## Results for crystals that contain carbon: elastic constant C13 and estimated Vickers hardness

Below are elastic constant C13 and estimated Vickers hardness of 12 crystals that contain carbon, all computed with PET-MAD-S 1.6 using UPET.

| crystal | structure | C13 (GPa) | estimated Vickers hardness (GPa) |
|---|---|---|---|
| Si2Ge2SnC | P3m1 | 37.78 | 8.23 |
| Ge4Sn7C3 | R3m | 41.02 | 5.13 |
| GeSn2C | R3m | 42.97 | 5.41 |
| GeSn2C | P-4m2 | 61.38 | 5.56 |
| Si5C | P3m1 | 62.95 | 9.52 |
| Si2GeSnC2 | P3m1 | 65.67 | 11.69 |
| Ge4C | I-4m2 | 69.12 | 8.85 |
| Si7C3 | R3m | 98.98 | 12.30 |
| GeSiC2 | I-42d | 117.72 | 24.92 |
| SiSnC2 | I-42d | 122.09 | 19.95 |
| Si4SnC5 | I-4 | 122.44 | 24.00 |
| Si4GeC5 | I-4 | 123.51 | 25.80 |

A higher estimated Vickers hardness mostly goes with a higher elastic constant C13. Compared with GeSn2C (R3m), Si2Ge2SnC has a higher estimated Vickers hardness (8.23 GPa, 5.41 GPa) and still a lower elastic constant C13 (37.78 GPa, 42.97 GPa).

Of all entries, Si4GeC5 has the highest estimated Vickers hardness, at 25.80 GPa, and Ge4Sn7C3 the lowest, at 5.13 GPa. For the 8 entries that contain silicon, the mean estimated Vickers hardness comes to 17.05 GPa, compared with 6.24 GPa for the rest.